### Calculated gap between filled and empty levels and maximum atomic spin moment of point defects in crystals that contain titanium

We list 12 point defects in crystals that contain titanium in the table below. Each row shows the gap between filled and empty levels and maximum atomic spin moment of one crystal. These values were computed with HSE06 in VASP 6.6.1. The crystal structures had been relaxed beforehand with a different method, r2SCAN.

```json
[
  {"crystal": "TiNiO3", "crystal structure": "R-3", "defect": "25% Fe", "gap between filled and empty levels (eV)": 1.981, "max. spin moment of an atom (μB)": 3.7},
  {"crystal": "TiZnO3", "crystal structure": "R3c", "defect": "V-doped, cell of 40 atoms", "gap between filled and empty levels (eV)": 2.764, "max. spin moment of an atom (μB)": 1.0},
  {"crystal": "MgTiO3", "crystal structure": "–", "defect": "Ti-on-Mg antisite, sheet, cell of 30 atoms", "gap between filled and empty levels (eV)": 0.170, "max. spin moment of an atom (μB)": 0.9},
  {"crystal": "SrTiO3", "crystal structure": "cubic perovskite", "defect": "Ir-doped, cell of 40 atoms", "gap between filled and empty levels (eV)": 0.892, "max. spin moment of an atom (μB)": 0.7},
  {"crystal": "ThTi2O6", "crystal structure": "C2/c", "defect": "25% In", "gap between filled and empty levels (eV)": 1.588, "max. spin moment of an atom (μB)": 0.5},
  {"crystal": "TiCd2SnO6", "crystal structure": "R3", "defect": "Cd vacancy (site 1 of 2), cell of 39 atoms", "gap between filled and empty levels (eV)": 0.238, "max. spin moment of an atom (μB)": 0.4},
  {"crystal": "TiS3", "crystal structure": "–", "defect": "S vacancy (4-fold site), sheet, cell of 31 atoms", "gap between filled and empty levels (eV)": 0.452, "max. spin moment of an atom (μB)": 0.4},
  {"crystal": "BaTiB2O6", "crystal structure": "R-3", "defect": "Sb-doped, cell of 40 atoms", "gap between filled and empty levels (eV)": 0.985, "max. spin moment of an atom (μB)": 0.3},
  {"crystal": "Ti2N2O", "crystal structure": "Cc", "defect": "25% C", "gap between filled and empty levels (eV)": 1.063, "max. spin moment of an atom (μB)": 0.3},
  {"crystal": "PbTiO3", "crystal structure": "P4mm", "defect": "P-doped, cell of 40 atoms", "gap between filled and empty levels (eV)": 0.000, "max. spin moment of an atom (μB)": 0.2},
  {"crystal": "Sr3Ti2O7", "crystal structure": "I4/mmm", "defect": "Ga-doped, cell of 48 atoms", "gap between filled and empty levels (eV)": 0.000, "max. spin moment of an atom (μB)": 0.1},
  {"crystal": "BaTiO3", "crystal structure": "R3m", "defect": "Rb-doped, cell of 45 atoms", "gap between filled and empty levels (eV)": 0.000, "max. spin moment of an atom (μB)": 0.1}
]
```

Where the gap between filled and empty levels is larger, the maximum atomic spin moment is usually larger too. Ti2N2O with 25% C and the Ti-on-Mg antisite in MgTiO3 form an exception. Ti2N2O with 25% C has the larger gap between filled and empty levels of the two, with 1.063 eV against 0.170 eV. Its maximum atomic spin moment, however, is smaller, with 0.3 μB against 0.9 μB.